### Poisson's ratio and volume per atom of crystals of space group P3m1

Table entries give the Poisson's ratio and volume per atom for 14 crystals of space group P3m1. These values come from PET-MAD-S 1.6 calculations carried out in UPET. Whether each of these crystals can actually be made is not shown by such calculations. Some are known only on paper.

| crystal | Poisson's ratio | volume per atom (Å³) |
|---|---|---|
| CdSnPbTe3 | 0.323 | 31.805 |
| AlGaIn4Sb2As4 | 0.292 | 28.663 |
| Zn3CdTe2Se2 | 0.308 | 27.116 |
| AlGa2SbAs2 | 0.249 | 24.821 |
| Zn2Cd3HgS6 | 0.366 | 23.506 |
| PdPtPbSb | 0.368 | 21.514 |
| CuPdSnSb | 0.340 | 19.696 |
| InCuAg2 | 0.352 | 17.730 |
| ZrHf3Re8 | 0.363 | 17.110 |
| TiAl2Cu | 0.331 | 15.063 |
| Al2CuRh | 0.294 | 13.964 |
| Ta3WC2 | 0.295 | 13.438 |
| TaNb2Si3C6 | 0.267 | 12.260 |
| Al3Ga3PN5 | 0.280 | 12.101 |

The Poisson's ratio ranges from 0.249 for AlGa2SbAs2 to 0.368 for PdPtPbSb. The Poisson's ratio and the volume per atom appear to vary independently of each other within this set. AlGaIn4Sb2As4 and Ta3WC2 have nearly the same Poisson's ratio, at 0.292 and 0.295. Their volumes per atom, however, differ clearly: 28.663 Å³ and 13.438 Å³. A mean Poisson's ratio of 0.274 is found for the 3 crystals that contain gallium. The rest of the table gives a mean of 0.328.